## Calculated surface energy and work function of films with (100) faces that contain nitrogen

The table lists the surface energy and work function of 12 films with (100) faces that contain nitrogen, calculated with PBE in SIESTA.

```
crystal          crystal structure    film  surface energy (J/m²)  work function (eV)
Zr6CN5(100)                   C2/m   9.8 Å                  2.539                 2.3
Y2Sc2InN5(100)                C2/m  19.2 Å                  2.726                 2.6
HfTiN(100)                  Pmn2_1   6.3 Å                  2.503                 2.7
HfTi5N6(100)                  C2/m   6.5 Å                  1.594                 2.8
YSc5N6(100)                   C2/m  14.6 Å                  2.788                 2.9
ZrTi5N6(100)                  C2/m   6.5 Å                  1.548                 2.9
Sc5InN6(100)                  C2/m   4.8 Å                  3.054                 3.1
YScInN3(100)                  Imm2   8.4 Å                  2.210                 3.5
TaVN2(100)                    Imm2   5.7 Å                  3.183                 3.8
Sc3GaIn2N6(100)               C2/m  14.5 Å                  1.766                 3.9
ZrHfNbN3(100)               P2_1/m   5.6 Å                  2.542                 4.0
YSc2In2N5(100)                C2/m  19.0 Å                  2.076                 4.8
```

In this table the surface energy and the work function show no clear relation.